Listed here are 13 crystals that contain lead with their effective electron mass and mean nearest-neighbour distance, calculated with r2SCAN in VASP.

| crystal | structure | electron mass (mₑ) | mean nearest-neighbour distance (Å) |
|---|---|---|---|
| Cs2SnPbBrCl5 | I4mm | 0.273 | 3.023 |
| Cd2Pb3Te4Se | Cm | 0.190 | 2.988 |
| CdPbTe2 | P3m1 | 0.329 | 2.911 |
| Zn3Pb3Te5S | P3m1 | 0.487 | 2.748 |
| ZnPbTeSe | P3m1 | 0.411 | 2.645 |
| MgPbSeS | Pmm2 | 0.444 | 2.602 |
| Ba3Pb2O7 | I4/mmm | 0.336 | 2.303 |
| BaSrZrPbO6 | F-43m | 0.377 | 2.262 |
| Sr2TiPbO6 | Fm-3m | 0.374 | 2.150 |
| LaAlPbO4 | I4mm | 0.547 | 2.101 |
| ZrAl2PbO6 | I-42m | 0.966 | 1.995 |
| HfAl2PbO6 | P4/mmm | 0.555 | 1.979 |
| Si3Ge2PbN8 | Pm | 0.453 | 1.782 |

At 0.966 mₑ, the effective electron mass of ZrAl2PbO6 is the largest in the set. The effective electron mass of Cd2Pb3Te4Se is the smallest, at 0.190 mₑ. Crystals with a larger effective electron mass mostly have a smaller mean nearest-neighbour distance. An exception is Zn3Pb3Te5S. Its effective electron mass is larger than that of Sr2TiPbO6 (0.487 mₑ against 0.374 mₑ), but its mean nearest-neighbour distance is larger: 2.748 Å against 2.150 Å. Averaged over the 3 crystals that contain aluminium, the effective electron mass is 0.689 mₑ. The other crystals average 0.367 mₑ.